The table below holds 8 films with (100) faces that contain tin. Its columns give the mean nearest-neighbour distance and surface energy. The values come from calculations with PBEsol in the unnamed plane-wave code.

```
crystal           crystal structure    film  mean nearest-neighbour distance (Å)  surface energy (J/m²)
IrSnSe(100)                  P2_1/c  11.8 Å                                 2.49                  1.211
PdPtSn8(100)                   C222   9.6 Å                                 2.69                  0.892
Cu2SnTe3(100)                  Imm2   6.5 Å                                 2.55                  0.403
ZnBeGeSnP4(100)                 I-4  13.5 Å                                 2.25                  1.074
RuSn2(100)                   I4/mcm  15.9 Å                                 2.70                  1.312
Sn2Pb3Te4Se(100)               I4mm   4.5 Å                                 2.94                  0.253
Ge2SnPb2C(100)                I-4m2   6.2 Å                                 2.40                  0.296
ZrTiSn2(100)                 Pmn2_1   8.5 Å                                 2.80                  1.305
```

The surface energy does not follow the mean nearest-neighbour distance in any clear way. Neither rises nor falls with the other. Of all crystals in the table, Sn2Pb3Te4Se(100) has the largest mean nearest-neighbour distance, at 2.94 Å. The smallest mean nearest-neighbour distance belongs to ZnBeGeSnP4(100), at 2.25 Å.